Computed densities of states near the Fermi level for crystals that contain tin

For 7 crystals that contain tin, the table gives the densities of states near the Fermi level. These are calculated values, obtained with PBEsol in PySCF 2.15.1. Structure relaxation had been done separately, with PBE. Only the mean atomic mass is not a calculated result. It is obtained from the chemical formula.

```
crystal  structure  mean atomic mass (u)  DOS within 0.2 eV of the Fermi level (states/eV per atom)
SiSn          Pmma                  73.4                                                      0.152
Sn3Se2      P2_1/m                 102.8                                                      0.235
SiSn         P-3m1                  73.4                                                      0.295
PtSn2     fluorite                 144.2                                                      0.355
InSn          Cmme                 116.8                                                      0.462
SiSn     NiAs type                  73.4                                                      0.502
SiSn     rock salt                  73.4                                                      0.529
```

The density of states near the Fermi level spans from 0.152 states/eV per atom for SiSn (Pmma) to 0.529 states/eV per atom for SiSn (rock salt). Knowing the mean atomic mass of a crystal here tells you little about its density of states near the Fermi level.